## Crystals that contain nitrogen compared by elastic constant C12, elastic constant C13 and mean nearest-neighbour distance

What follows is a table of 15 crystals that contain nitrogen. For each, the elastic constant C12, elastic constant C13 and mean nearest-neighbour distance come from calculations with SevenNet-0, carried out in SevenNet.

\begin{tabular}{lrrr}
\hline
crystal & C12 (GPa) & C13 (GPa) & mean nearest-neighbour distance (Å) \\
\hline
AlInSbN (R3m) & 50.53 & 43 & 2.140 \\
Al6SbN5 (P3m1) & 114.52 & 56 & 1.972 \\
V2Ni2N (P4/mmm) & 174.38 & 110 & 2.054 \\
Hf2CN4 (P-3m1) & 117.93 & 120 & 1.719 \\
AlIn4N5 (I4/mmm) & 107.75 & 138 & 2.229 \\
MgSiN2 (I-42d) & 115.79 & 149 & 1.850 \\
ZrMoN2 (P4/nmm) & 245.50 & 156 & 2.142 \\
ScAlN2 (R-3m) & 225.20 & 158 & 2.132 \\
Hf3TiC3N (R3m) & 168.21 & 175 & 2.255 \\
TiRuCN (R3m) & 342.76 & 208 & 1.961 \\
Zr2HfTi3N6 (P3m1) & 190.70 & 215 & 2.194 \\
HfTi3NbN5 (R3m) & 178.84 & 223 & 2.160 \\
HfTi2Nb2N5 (R3m) & 197.71 & 233 & 2.174 \\
VCr2N3 (P-6m2) & 304.85 & 235 & 2.050 \\
HfV3N4 (P4/mmm) & 326.66 & 266 & 2.030 \\
\hline
\end{tabular}

The elastic constant C12 and the elastic constant C13 are broadly linked, in that crystals with a higher elastic constant C12 mostly show a higher elastic constant C13. Compare ZrMoN2 and HfTi3NbN5: the elastic constant C12 is higher for ZrMoN2 (245.50 GPa, against 178.84 GPa), while the elastic constant C13 is lower (156 GPa, against 223 GPa). Likewise, when V2Ni2N is compared with MgSiN2, the elastic constant C12 is higher for V2Ni2N (174.38 GPa, against 115.79 GPa for MgSiN2), but the elastic constant C13 of V2Ni2N is lower than that of MgSiN2, with 110 GPa against 149 GPa. The crystals Al6SbN5 and MgSiN2 have nearly the same elastic constant C12, 114.52 GPa and 115.79 GPa, yet their elastic constant C13 differs clearly: 56 GPa against 149 GPa. If we separate the 4 crystals that contain aluminium from the rest, the mean elastic constant C13 comes to 99 GPa for that group and 190 GPa for the others.